Table of elastic constant C44 and Young's modulus for crystals that contain cadmium

Calculated elastic constant C44 and Young's modulus are given for 11 crystals that contain cadmium. The calculations used PET-MAD-S 1.6+D3(BJ) and were run in UPET. Unlike the other columns, the mean atomic mass is obtained from the formula and not computed.

| crystal | structure | C44 (GPa) | Young's modulus (GPa) | mean atomic mass (u) |
|---|---|---|---|---|
| CdSe | zinc blende | 21.2 | 39.87 | 95.7 |
| Cd7Se3S4 | R3m | 12.4 | 40.84 | 82.3 |
| CdHg4S5 | R3m | 9.6 | 31.63 | 107.5 |
| Mg2ZnCdTe4 | P-4m2 | 20.6 | 40.64 | 92.1 |
| ZnCdAsBr | R3m | 5.5 | 17.24 | 83.2 |
| CdTe | wurtzite | 10.5 | 34.81 | 120.0 |
| Zn2CdHgS4 | P3m1 | 16.5 | 55.14 | 71.5 |
| Cd7Se2S5 | R3m | 12.4 | 40.01 | 78.9 |
| CdTe | zinc blende | 16.2 | 29.38 | 120.0 |
| CdHg4Te5 | R3m | 8.0 | 25.75 | 155.3 |
| Zn2Cd2SeS3 | R3m | 17.4 | 57.02 | 66.3 |

At the upper end of the Young's modulus range is Zn2Cd2SeS3 with 57.02 GPa. At the lower end is ZnCdAsBr with 17.24 GPa. In general, the mean atomic mass is lower where the Young's modulus is higher. The relation is a tendency, not a rule. CdTe (wurtzite) and ZnCdAsBr do not follow this tendency. CdTe (wurtzite) has the higher Young's modulus (34.81 GPa against 17.24 GPa), but its mean atomic mass (120.0 u) is higher than that of ZnCdAsBr (83.2 u). A mean Young's modulus of 44.93 GPa is found for the 5 crystals that contain sulfur, and one of 31.28 GPa for the rest.